Calculations with PBEsol in GPAW 26.7.0 gave the change in volume per atom and substitution energy shown here. The set covers 20 bismuth-doped crystals.

```
crystal       crystal structure                                                              defect  change in volume (%)  substitution energy (eV)
PdPtS2                     Pmm2                                          Bi-doped, cell of 32 atoms                  3.22                      0.67
CdS                   rock salt                                          Bi-doped, cell of 32 atoms                  2.97                      2.80
Zn6Be2TeSeS6                 Pm                                          Bi-doped, cell of 32 atoms                  2.83                      3.51
Cd2SeS                      R3m  Bi-doped, −3% biaxial strain in the (0001) plane, cell of 28 atoms                  2.50                      2.17
SiGe2                     I-4m2                                          Bi-doped, cell of 30 atoms                  2.34                      1.29
GaAs                zinc blende                                          Bi-doped, cell of 32 atoms                  2.01                      1.01
CdAs2                    I4_122                                          Bi-doped, cell of 24 atoms                  1.85                      0.39
CdSnS3                      R32                                          Bi-doped, cell of 30 atoms                  1.55                      0.98
SnSeS                    I4_1md                                          Bi-doped, cell of 24 atoms                  1.46                      0.93
Ge7Sn                       R3m                                          Bi-doped, cell of 32 atoms                  1.36                      0.85
Si                      diamond                                          Bi-doped, cell of 54 atoms                  1.18                      1.51
Cu2ZnSnSe4                  I-4                                          Bi-doped, cell of 32 atoms                  1.13                      0.92
TeSe5                        P1                                          Bi-doped, cell of 30 atoms                  1.12                     -0.17
SiSnC2                     P3m1                                          Bi-doped, cell of 36 atoms                  1.03                      2.74
Si3Sn                     P-4m2                                          Bi-doped, cell of 32 atoms                  0.40                      1.04
Li2Cu2TeSe                 P4mm                                          Bi-doped, cell of 24 atoms                  0.35                      1.20
Sn2TeSe                    R-3m                                          Bi-doped, cell of 28 atoms                  0.34                      0.69
CdPbTe2                    R-3m                                          Bi-doped, cell of 28 atoms                  0.03                      1.09
In2TeC                      R3m                                          Bi-doped, cell of 28 atoms                 -0.07                      1.14
Ge2TeSe                     R3m                                          Bi-doped, cell of 32 atoms                 -0.55                      0.91
```

Top of the range in change in volume per atom: Bi-doped PdPtS2, 3.22 %. Bottom: Bi-doped Ge2TeSe, -0.55 %. The substitution energy gives no useful guide to the change in volume per atom for these crystals. The 6 crystals that contain sulfur have a mean change in volume per atom of 2.42 %. The rest average 0.89 %. Substitution energy: 0.92 eV for Bi-doped Cu2ZnSnSe4, 0.91 eV for Bi-doped Ge2TeSe. Change in volume per atom: 1.13 % and -0.55 %. Close in the first, clearly apart in the second. The defects carry no charge. Atoms added or removed are exchanged with the pure elements.